Crystals that contain selenium: calculated formation energy and band gap

This table records the calculated formation energy and band gap for 11 crystals that contain selenium. All calculations were done with r2SCAN in GPAW.

```
crystal               formation energy (eV/atom)  band gap (eV)
CdCu2SnSe4 (Aem2)                         -0.383           0.00
Mg5PbSe4S2 (Cm)                           -1.327           1.82
Ag2Se (antifluorite)                      -0.082           0.00
Zn6Te5Se (Cmmm)                           -0.265           0.00
ZnInCuSe3 (Cm)                            -0.644           0.19
Cs2Y2Hg2Se3S3 (Cm)                        -1.505           2.10
Zn2TeSe (P4/mmm)                          -0.336           0.00
ZrTiSe4 (P-4m2)                           -1.082           0.25
Bi2Se3 (R-3m)                              0.093           0.00
NaLiNb2Se6 (Amm2)                         -0.853           0.95
HgPbSe2 (I4/mcm)                          -0.337           0.35
```

On the whole, the formation energy was lower where the band gap was larger, although the tendency was not strict. The tendency did not hold for HgPbSe2 and ZnInCuSe3. Although the band gap of HgPbSe2 was larger (0.35 eV, compared with 0.19 eV), its formation energy came out higher (-0.337 eV/atom, compared with -0.644 eV/atom). The highest formation energy in the table was found for Bi2Se3 (0.093 eV/atom), the lowest formation energy for Cs2Y2Hg2Se3S3 (-1.505 eV/atom).